For 15 elemental crystals, the density and volume per atom were calculated with RPBE+D4 using VASP 6.6.1, and the results are collected in the table below.

```
crystal,structure,density (g/cm³),volume per atom (Å³)
I,Cmce,5.62,37.5
La,hcp,6.18,37.3
Y,fcc,4.59,32.2
In,hcp,7.25,26.3
Mg,P6_3/mmc,1.74,23.3
Nb,fcc,8.36,18.4
Ta,bcc,16.55,18.1
Ga,C2/c,6.67,17.4
Ti,hcp,4.59,17.3
Ag,fcc,10.63,16.9
Al,fcc,2.88,15.6
V,bcc,6.37,13.3
Co,hcp,9.30,10.5
Ni,fcc,9.27,10.5
C,P6_3/mmc,3.57,5.6
```

In terms of volume per atom, the extremes are I (37.5 Å³) and C (5.6 Å³). Within this set, knowing the density of a crystal says little about its volume per atom. Dividing the mean atomic mass by the volume per atom gives the density. The factor 1.6605 converts from u per Å³ to g/cm³.